Listed below are the calculated mean nearest-neighbour distance and surface energy of 9 films with (001) faces. The calculations were done with PET-OMAD-S in UPET.

| crystal | crystal structure | film | mean nearest-neighbour distance (Å) | surface energy (J/m²) |
|---|---|---|---|---|
| Ru(001) | fcc | 15.1 Å | 2.5822 | 3.2 |
| ZrPtSi(001) | Pnma | 11.4 Å | 2.5456 | 2.4 |
| HfMo2Si6(001) | C222 | 19.5 Å | 2.5293 | 2.0 |
| VAs(001) | Pnma | 6.3 Å | 2.4338 | 1.7 |
| ScSi(001) | Cmcm | 9.1 Å | 2.5570 | 1.6 |
| NbO2(001) | C2/m | 6.3 Å | 1.9418 | 1.0 |
| RuTe2(001) | Pa-3 | 12.9 Å | 2.5883 | 1.0 |
| LaNbO4(001) | I4_1/a | 5.9 Å | 1.9446 | 0.3 |
| InTe(001) | rock salt | 9.4 Å | 3.0341 | 0.2 |

Of all entries, Ru(001) shows the highest surface energy, at 3.2 J/m², while InTe(001) shows the lowest surface energy, at 0.2 J/m². No clear trend links the surface energy to the mean nearest-neighbour distance in this table. The mean nearest-neighbour distance hardly distinguishes ZrPtSi(001) (2.5456 Å) from RuTe2(001) (2.5883 Å), but the surface energy does: 2.4 J/m² against 1.0 J/m².